For 10 crystals that contain indium, the band gaps come from calculations with PBE+D3(BJ) in Quantum ESPRESSO. The table collects them. Relaxation of the structures was done earlier, with PBEsol. The mean atomic mass comes from the formula, not from the calculations. Calculated with PBE+D3(BJ), band gaps tend to fall below measured values.

| crystal | mean atomic mass (u) | band gap (eV) |
|---|---|---|
| AlGa2In3As6 (P3m1) | 80 | 0.000 |
| In3Ag (P-6m2) | 113 | 0.000 |
| CaIn2 (P6_3/mmc) | 90 | 0.000 |
| InAu3 (Fmmm) | 176 | 0.000 |
| GaInN2 (Pmc2_1) | 53 | 0.580 |
| InF3 (P321) | 43 | 3.974 |
| Al2InSb2As (I-4m2) | 81 | 0.411 |
| Al2In2As3P (Pmm2) | 67 | 0.903 |
| InBAsP (Pmn2_1) | 58 | 0.206 |
| In3Sn2 (Fmmm) | 116 | 0.000 |

The mean atomic mass and the band gap tend to move in opposite directions. A higher mean atomic mass usually comes with a smaller band gap. Al2InSb2As and AlGa2In3As6 go against this. Al2InSb2As has a higher mean atomic mass (81 u against 80 u), yet its band gap is larger (0.411 eV against 0.000 eV).